## Computed elastic constant C11, lattice parameter c, band gap and elastic constant C12, crystals with the wurtzite structure

The table lists elastic constant C11, lattice parameter c, band gap and elastic constant C12 for 7 crystals with the wurtzite structure, calculated with PW91 in GPAW 26.7.0.

<table>
<tr><th>crystal</th><th>C11 (GPa)</th><th>c (Å)</th><th>band gap (eV)</th><th>C12 (GPa)</th></tr>
<tr><td>AlN</td><td>377</td><td>5.024</td><td>4.1</td><td>130.0</td></tr>
<tr><td>CdTe</td><td>55</td><td>7.633</td><td>0.6</td><td>29.3</td></tr>
<tr><td>GaN</td><td>331</td><td>5.290</td><td>1.6</td><td>130.2</td></tr>
<tr><td>BN</td><td>931</td><td>4.220</td><td>5.3</td><td>130.8</td></tr>
<tr><td>CdSe</td><td>67</td><td>7.133</td><td>0.5</td><td>38.5</td></tr>
<tr><td>AlSb</td><td>92</td><td>7.209</td><td>1.0</td><td>33.7</td></tr>
<tr><td>InN</td><td>205</td><td>5.775</td><td>0.0</td><td>95.4</td></tr>
</table>

The elastic constant C12 ranges from 29.3 GPa for CdTe to 130.8 GPa for BN. In most cases a larger lattice parameter c comes with a lower elastic constant C12. GaN and AlN run against this: GaN has the larger lattice parameter c (5.290 Å against 5.024 Å), yet its elastic constant C12 is higher, 130.2 GPa against 130.0 GPa. Averaged over the 4 crystals that contain nitrogen, the elastic constant C12 is 121.6 GPa, against 33.8 GPa for the remaining ones. Along BN 130.8 GPa, AlN 130.0 GPa, GaN 130.2 GPa, InN 95.4 GPa, one element moves down its group, but the elastic constant C12 neither rises nor falls all the way.